Using GPAW, the density of states near the Fermi level and Fermi velocity were calculated at the LDA level for 10 elemental crystals, and the values are summarised in the following table. Prior to these calculations, all structures were relaxed with r2SCAN.

| crystal | structure | DOS within 0.2 eV of the Fermi level (states/eV per atom) | mean Fermi velocity (×10⁵ m/s) |
|---|---|---|---|
| Cu | hcp | 0.3 | 10.52 |
| Cd | I4/mmm | 0.3 | 14.21 |
| In | bcc | 0.5 | 14.27 |
| Sn | I4_1/amd | 0.5 | 12.55 |
| In | I4_1/amd | 0.5 | 12.73 |
| Mo | bcc | 0.6 | 7.67 |
| Rh | fcc | 1.3 | 6.06 |
| Sr | bcc | 1.4 | 2.56 |
| Y | fcc | 1.6 | 3.32 |
| Pd | fcc | 2.3 | 2.88 |

The Fermi velocity broadly decreases as the density of states near the Fermi level increases across the table. In (bcc) and Cu depart from this pattern: with 0.5 states/eV per atom against 0.3 states/eV per atom, In (bcc) has the higher density of states near the Fermi level, yet its Fermi velocity of 14.27 ×10⁵ m/s is higher than the 10.52 ×10⁵ m/s found for Cu. The highest Fermi velocity in the table is that of In (bcc) (14.27 ×10⁵ m/s), and the lowest is that of Sr (2.56 ×10⁵ m/s).